### Crystals of three elements and their elastic constant C11, elastic constant C13 and elastic constant C44

We calculated the elastic constant C11, elastic constant C13 and elastic constant C44 of 19 crystals of three elements with MACE-MPA-0. The runs were done in MACE. The table shows the results.

```
crystal	structure	C11 (GPa)	C13 (GPa)	C44 (GPa)
CoRu2W	P4/mmm	496	250	190.54
TiRu2Mo	P4/mmm	395	211	107.75
Mn6NiIr	P-6m2	338	44	70.74
NbCoRu2	P4/mmm	326	219	127.05
Ti3AlO6	R3	301	163	63.72
ScIn3O6	R32	265	104	63.14
Al2Ga2Fe7	P-6m2	236	48	32.30
Pt2SiGe	P4mm	232	125	50.92
ZrNbRu2	P4/mmm	226	162	42.00
NiCu5O8	R-3m	214	121	32.73
MnZn4Ni3	P4/mmm	206	122	107.98
Zr2TiSe6	P-3m1	203	33	18.44
Ag3Pd3Sn2	P-6m2	134	75	22.27
AlAgO2	I-42d	128	83	25.67
GaAu5P	P4/mmm	107	86	7.69
MgGaCu2	I-4m2	100	65	38.20
NaPt2S3	R-3m	96	26	4.52
Al4GaSb5	R3m	92	30	22.21
InSiPb	P6_3/mmc	49	33	6.65
```

Crystals with a higher elastic constant C44 mostly have a higher elastic constant C11. MnZn4Ni3 is an exception. Its elastic constant C44 is higher than that of ScIn3O6 (107.98 GPa against 63.14 GPa). But its elastic constant C11 is lower: 206 GPa against 265 GPa. Mean elastic constant C11 of the 4 crystals that contain ruthenium: 361 GPa. Mean elastic constant C11 of the others: 180 GPa.